Below are the mean nearest-neighbour distance and maximum zone-centre phonon frequency without LO shift for 6 crystals of space group P3m1, calculated with rSCAN as implemented in VASP 6.6.1.

| crystal | mean nearest-neighbour distance (Å) | max. phonon at Γ, no LO shift (cm⁻¹) |
|---|---|---|
| Ge3Pb | 2.5446 | 253.5 |
| SiGe3 | 2.4229 | 400.6 |
| Si3Sn | 2.4216 | 466.6 |
| GaInP2 | 2.4115 | 360.9 |
| Si3Ge | 2.3694 | 496.3 |
| HfSiC2 | 1.9434 | 800.2 |

The maximum zone-centre phonon frequency without LO shift and the mean nearest-neighbour distance broadly run against each other here: where the first is higher, the second is usually smaller. This does not hold for SiGe3 and GaInP2: the maximum zone-centre phonon frequency without LO shift of SiGe3 is higher (400.6 cm⁻¹ compared with 360.9 cm⁻¹), but its mean nearest-neighbour distance is larger, 2.4229 Å against 2.4115 Å. Averaged over the 3 entries that contain germanium, the maximum zone-centre phonon frequency without LO shift is 383.5 cm⁻¹, while the remaining crystals average 542.6 cm⁻¹.